A comparison of longitudinal speed of sound, minimum optical phonon frequency and elastic constant C12 among crystals of space group P4/mmm that contain palladium

The entries of the following table give the longitudinal speed of sound, minimum optical phonon frequency and elastic constant C12 of 9 crystals of space group P4/mmm that contain palladium, as computed with SevenNet-l3i5 in SevenNet.

| crystal | longitudinal speed of sound (km/s) | min. optical phonon at Γ (cm⁻¹) | C12 (GPa) |
|---|---|---|---|
| CoNi6Pd | 5.833 | 116 | 190 |
| Ni5Pd2Pt | 4.868 | 84 | 123 |
| Fe3Pd2 | 5.300 | 40 | 125 |
| Co5Pd | 5.152 | 92 | 33 |
| Ho2ZnPd | 3.326 | 60 | 66 |
| In2Pd | 2.993 | 54 | 50 |
| Cu6PdSn | 4.423 | 92 | 108 |
| Fe7Pd6Pt | 4.649 | 29 | 84 |
| Mn2CoPd | 5.388 | 124 | 117 |

The longitudinal speed of sound and the elastic constant C12 broadly rise together. Where the longitudinal speed of sound is higher, the elastic constant C12 is usually higher too. The trend does not hold for every pair. For Co5Pd the longitudinal speed of sound is 5.152 km/s, higher than the 4.423 km/s of Cu6PdSn, but the elastic constant C12 of Co5Pd is 33 GPa, which is lower than the 108 GPa found for Cu6PdSn.